The table below lists the maximum zone-centre phonon frequency without LO shift, volume per atom and minimum optical phonon frequency of 9 crystals that contain tin, all calculated with PBE in GPAW 26.7.0.

| crystal | structure | max. phonon at Γ, no LO shift (cm⁻¹) | volume per atom (Å³) | min. optical phonon at Γ (cm⁻¹) |
|---|---|---|---|---|
| TiFeSn | half-Heusler | 235.2 | 18.34 | 200 |
| SiSn | P3m1 | 436.2 | 27.77 | 48 |
| Si3Ge2Sn | Imm2 | 440.8 | 23.86 | 63 |
| ZnSnAsP | Pmm2 | 300.7 | 24.63 | 67 |
| ScInSnC2 | P-4m2 | 423.0 | 20.91 | -39 |
| KInSn | half-Heusler | 155.5 | 34.50 | 105 |
| GeSnO3 | Amm2 | 666.9 | 13.76 | -219 |
| SnPbTe3 | R3m | 151.1 | 33.49 | 31 |
| Sr3SnO | Pm-3m | 234.9 | 27.81 | 78 |

The volume per atom ranges from 13.76 Å³ for GeSnO3 up to 34.50 Å³ for KInSn. Where the volume per atom is larger, the maximum zone-centre phonon frequency without LO shift tends to be lower. Compare SiSn with TiFeSn. The volume per atom is larger for SiSn, 27.77 Å³ against 18.34 Å³, and still the maximum zone-centre phonon frequency without LO shift of SiSn is higher: 436.2 cm⁻¹ against 235.2 cm⁻¹.

PBE usually gives volumes slightly larger than measured ones, and so densities that are slightly too low. The phonon table follows a common convention: it writes imaginary frequencies as negative values. Any such value signals that the structure is not stable as it stands.